The following table contains band gaps for 11 crystals that contain titanium. The values were calculated with VASP 6.6.1 at the HSE06 level. The calculations were performed on structures previously relaxed at the r2SCAN level. The mean atomic mass is not a result of the calculations but follows directly from the formula. It cannot be concluded from calculations of this kind that all of these crystals can be made. Some exist only on paper.

| crystal | structure | band gap (eV) | mean atomic mass (u) |
|---|---|---|---|
| Ti2CoRuSb2 | R3m | 0.00 | 83.2 |
| TiZnCu2Se4 | I-42m | 1.41 | 69.5 |
| HfTi2Pb3O9 | Pmm2 | 3.35 | 69.3 |
| LaTiAlPbO6 | F-43m | 3.85 | 51.7 |
| Ba3ZrTi2O9 | Pmm2 | 3.60 | 49.5 |
| La2TiZnO6 | R-3 | 4.73 | 48.7 |
| HfTiO4 | I-4m2 | 3.77 | 48.4 |
| ZrTiCN | R3m | 0.00 | 41.3 |
| ZrTiO4 | Pmmm | 3.39 | 33.8 |
| ZrTi2O6 | Immm | 2.98 | 31.4 |
| Ti2N2O | I4/mmm | 1.75 | 27.9 |

Although HfTi2Pb3O9 and ZrTiO4 have almost equal band gaps, 3.35 eV and 3.39 eV, their mean atomic masses are clearly different, at 69.3 u and 33.8 u. No clear relation between the band gap and the mean atomic mass is apparent in this table. A mean band gap of 3.43 eV is found for the 8 crystals that contain oxygen, compared with 0.47 eV for the remainder.